Calculated mean nearest-neighbour distance and maximum zone-centre phonon frequency without LO shift of crystals that contain oxygen

The table lists the mean nearest-neighbour distance and maximum zone-centre phonon frequency without LO shift of 11 crystals that contain oxygen, calculated with LDA+U in SIESTA. The mean atomic mass in the table was not a calculated result but followed from the formula.

<table>
<tr><th>crystal</th><th>structure</th><th>mean nearest-neighbour distance (Å)</th><th>mean atomic mass (u)</th><th>max. phonon at Γ, no LO shift (cm⁻¹)</th></tr>
<tr><td>ZrTiPb2O6</td><td>Pmm2</td><td>2.05</td><td>64.9</td><td>742</td></tr>
<tr><td>Ba2CdWO6</td><td>Fm-3m</td><td>2.14</td><td>66.7</td><td>865</td></tr>
<tr><td>VCrCl2O2</td><td>Pmm2</td><td>2.09</td><td>34.3</td><td>653</td></tr>
<tr><td>TiSiO4</td><td>Cmmm</td><td>1.81</td><td>23.3</td><td>871</td></tr>
<tr><td>NiO</td><td>rock salt</td><td>2.07</td><td>37.3</td><td>343</td></tr>
<tr><td>AlInCu2O4</td><td>P-3m1</td><td>1.88</td><td>41.6</td><td>773</td></tr>
<tr><td>MnSnO4</td><td>Cmmm</td><td>1.91</td><td>39.6</td><td>781</td></tr>
<tr><td>ZrTiPb2O6</td><td>I4/m</td><td>2.10</td><td>64.9</td><td>809</td></tr>
<tr><td>Ba2MnWO6</td><td>Fm-3m</td><td>2.13</td><td>60.9</td><td>835</td></tr>
<tr><td>ZnO</td><td>rock salt</td><td>2.10</td><td>40.7</td><td>262</td></tr>
<tr><td>TiSiO4</td><td>F-43m</td><td>1.65</td><td>23.3</td><td>1075</td></tr>
</table>

In this set, the mean nearest-neighbour distance did not follow the maximum zone-centre phonon frequency without LO shift in any clear way. TiSiO4 (F-43m) had the highest maximum zone-centre phonon frequency without LO shift, at 1075 cm⁻¹, and ZnO the lowest, at 262 cm⁻¹. The mean maximum zone-centre phonon frequency without LO shift was 874 cm⁻¹ for the 4 crystals that contain titanium and 645 cm⁻¹ for all other entries.